**Table of maximum atomic spin moment and maximum gap near the Fermi level for point defects in crystals that contain oxygen**

The values in the table are computed ones: the maximum atomic spin moment and maximum gap near the Fermi level of 7 point defects in crystals that contain oxygen, from LDA runs in FLEUR. Before these calculations, the structures had already been relaxed with PBE.

```json
[
  {"crystal": "SiO2", "crystal structure": "I4_1/amd", "defect": "25% N", "max. spin moment of an atom (μB)": 0.536, "max. gap near the Fermi level (eV)": 4.5},
  {"crystal": "NaAlO2", "crystal structure": "R-3m", "defect": "Al vacancy, +1.2% biaxial strain in the (0001) plane, cell of 27 atoms", "max. spin moment of an atom (μB)": 0.331, "max. gap near the Fermi level (eV)": 4.2},
  {"crystal": "Mg2ZnO3", "crystal structure": "P-3m1", "defect": "Zn vacancy, cell of 23 atoms", "max. spin moment of an atom (μB)": 0.209, "max. gap near the Fermi level (eV)": 3.2},
  {"crystal": "Al3InO6", "crystal structure": "R3", "defect": "16.7% N", "max. spin moment of an atom (μB)": 0.554, "max. gap near the Fermi level (eV)": 2.0},
  {"crystal": "ZrO2", "crystal structure": "P4_2/nmc", "defect": "25% N", "max. spin moment of an atom (μB)": 0.587, "max. gap near the Fermi level (eV)": 1.3},
  {"crystal": "HfSi3O8", "crystal structure": "P2/m", "defect": "12.5% N", "max. spin moment of an atom (μB)": 0.459, "max. gap near the Fermi level (eV)": 0.8},
  {"crystal": "Zn3Ga2O6", "crystal structure": "R3m", "defect": "16.7% N", "max. spin moment of an atom (μB)": 0.520, "max. gap near the Fermi level (eV)": 0.4}
]
```

Taken side by side, the maximum atomic spin moment and the maximum gap near the Fermi level of these crystals scatter without a clear pattern. SiO2 with 25% N has the largest maximum gap near the Fermi level in the table, at 4.5 eV, and Zn3Ga2O6 with 16.7% N has the smallest maximum gap near the Fermi level, at 0.4 eV.